For 10 point defects in crystals that contain oxygen we calculated the defect formation energy and gap between filled and empty levels with PBE+D3(BJ) in VASP. The values are set out in the following table.

```
crystal    crystal structure                                                                      defect  defect formation energy (eV)  gap between filled and empty levels (eV)
ZrO2               CdI2 type                                                 O vacancy, cell of 26 atoms                          6.86                                      0.43
NbI2O                     C2                                                Nb vacancy, cell of 31 atoms                          5.42                                      0.27
Si3As2O9              P6_3/m                         O vacancy (next to 1 As and 1 Si), cell of 27 atoms                          4.22                                      3.58
MgSnO2                P2_1/m                                  O vacancy (next to 4 Sn), cell of 31 atoms                          4.14                                      1.11
LaIO                  P4/nmm                                            H interstitial, cell of 25 atoms                          2.75                                      0.00
Bi2SeO5                 Aem2                                   O vacancy (site 4 of 6), cell of 31 atoms                          2.57                                      1.56
ZnO                rock salt                                            H interstitial, cell of 33 atoms                          1.95                                      0.00
SbOF                    Pnma                                            H interstitial, cell of 25 atoms                          1.35                                      0.00
ZnAl2SiO6              P-3m1                                         Si-on-Zn antisite, cell of 40 atoms                          0.19                                      0.00
LiInO2                P4/nmm  Li interstitial, +1.5% biaxial strain in the (001) plane, cell of 33 atoms                         -1.47                                      0.00
```

The O vacancy in Si3As2O9 and the O vacancy in MgSnO2 have nearly the same defect formation energy (4.22 eV and 4.14 eV) but clearly different gaps between filled and empty levels (3.58 eV and 1.11 eV). Crystals whose defect formation energy is higher mostly show a larger gap between filled and empty levels as well. This does not hold for every pair. The Nb vacancy in NbI2O has the higher defect formation energy (5.42 eV against 2.57 eV for the O vacancy in Bi2SeO5), yet its gap between filled and empty levels is smaller: 0.27 eV against 1.56 eV. The comparison of the O vacancy in ZrO2 with the O vacancy in Si3As2O9 also runs counter to the pattern. The defect formation energy is higher for the O vacancy in ZrO2 (6.86 eV against 4.22 eV), whereas the gap between filled and empty levels of the O vacancy in ZrO2 is smaller (0.43 eV against 3.58 eV). All defects are taken as neutral. Energies refer to exchange of atoms with the pure elements.